### The mean nearest-neighbour distance, shear modulus and Poisson's ratio of crystals of space group P2/m

For 10 crystals of space group P2/m, we calculated the mean nearest-neighbour distance, shear modulus and Poisson's ratio with PET-OMat-S+D3(BJ), using UPET. The results are collected in the table below. The mean atomic mass in the table is not a calculated quantity. It follows directly from the chemical formula.

```
crystal,mean nearest-neighbour distance (Å),shear modulus (GPa),Poisson's ratio,mean atomic mass (u)
ScAgBr4,2.681,7.87,0.305,78.74
CaCdBr4,2.828,8.58,0.285,78.68
ScAgI4,2.899,8.87,0.292,110.07
Sb4Te5Se,3.004,15.40,0.270,120.40
Bi2Sb2Te5Se,3.027,17.22,0.309,137.85
BiSbSe2S,2.819,18.68,0.281,104.15
ZrSnSe2S2,2.622,20.77,0.258,72.00
ZrSiS4,2.386,26.29,0.240,41.26
Y2ScAlN4,2.244,115.41,0.239,38.22
Sc7InN8,2.231,145.09,0.209,33.85
```

Broadly, where the Poisson's ratio is higher, the shear modulus is lower. One departure concerns Bi2Sb2Te5Se and CaCdBr4. With 0.309, Bi2Sb2Te5Se has a higher Poisson's ratio than CaCdBr4 with 0.285, but its shear modulus is higher: 17.22 GPa compared with 8.58 GPa. The Poisson's ratio ranges from 0.209 for Sc7InN8 to 0.309 for Bi2Sb2Te5Se. With a nearly equal Poisson's ratio (0.240 versus 0.239), ZrSiS4 and Y2ScAlN4 still have a markedly different shear modulus, 26.29 GPa versus 115.41 GPa.